Crystals that contain hafnium: mean nearest-neighbour distance and density

The following table contains mean nearest-neighbour distance and density for 7 crystals that contain hafnium. The values were calculated with VASP at the rVV10 level. Unlike the other values, the mean atomic mass follows from the chemical formula.

| crystal | mean atomic mass (u) | mean nearest-neighbour distance (Å) | density (g/cm³) |
|---|---|---|---|
| HfAg (P4/nmm) | 143.18 | 2.9191 | 11.89 |
| HfMoTe4 (Pm) | 130.81 | 2.8404 | 7.46 |
| HfPbO3 (cubic perovskite) | 86.74 | 2.2543 | 9.98 |
| HfSiS (P4/nmm) | 79.55 | 2.6227 | 7.73 |
| HfAlRu3N3 (P-6m2) | 68.84 | 2.1876 | 9.31 |
| HfSn3S8 (P-3m1) | 65.92 | 2.6013 | 4.66 |
| HfMoN2F2 (P-4m2) | 56.74 | 2.1850 | 8.31 |

Where the mean nearest-neighbour distance is larger, the mean atomic mass is, as a rule, higher too. An exception is formed by HfSiS and HfPbO3: the mean nearest-neighbour distance of HfSiS (2.6227 Å) is larger than that of HfPbO3 (2.2543 Å), yet its mean atomic mass (79.55 u) is lower than that of HfPbO3 (86.74 u). The mean nearest-neighbour distance ranges from 2.1850 Å for HfMoN2F2 to 2.9191 Å for HfAg.